# Calculated minimum direct gap and electron affinity of films that contain selenium

For 8 films that contain selenium, we calculated the minimum direct gap and electron affinity with HISS+SOC, using the unnamed plane-wave code. The results are collected in the table below. Structural relaxation was carried out separately, with HSE06, ahead of these calculations.

| crystal | crystal structure | film | minimum direct gap (eV) | electron affinity (eV) |
|---|---|---|---|---|
| Mg2ZnSe2S(100) | Cmc2_1 | 18.5 Å | 3.97 | 3.0 |
| Ag2SnTe2Se(010) | Cmc2_1 | 13.4 Å | 1.09 | 4.3 |
| Ag2SnSeS2(100) | Cmc2_1 | 6.1 Å | 3.28 | 3.7 |
| ScInSe2(11-20) | R3m | 7.6 Å | 1.58 | 3.9 |
| Bi2SeO6(110) | Ccce | 8.0 Å | 4.22 | 3.8 |
| Zn4CdTeSe4(11-20) | R3m | 8.2 Å | 2.65 | 3.5 |
| SrAgBiSe3(010) | P2_1/m | 10.4 Å | 1.90 | 4.1 |
| GaCdSbSe(11-20) | R3m | 19.4 Å | 1.47 | 3.9 |

- On the whole, the electron affinity falls as the minimum direct gap rises.
- Bi2SeO6(110) and Zn4CdTeSe4(11-20) run against this pattern. Bi2SeO6(110) has the larger minimum direct gap (4.22 eV vs. 2.65 eV), and still its electron affinity, 3.8 eV, is larger than the 3.5 eV found for Zn4CdTeSe4(11-20).
- The minimum direct gap ranges from 1.09 eV for Ag2SnTe2Se(010) to 4.22 eV for Bi2SeO6(110).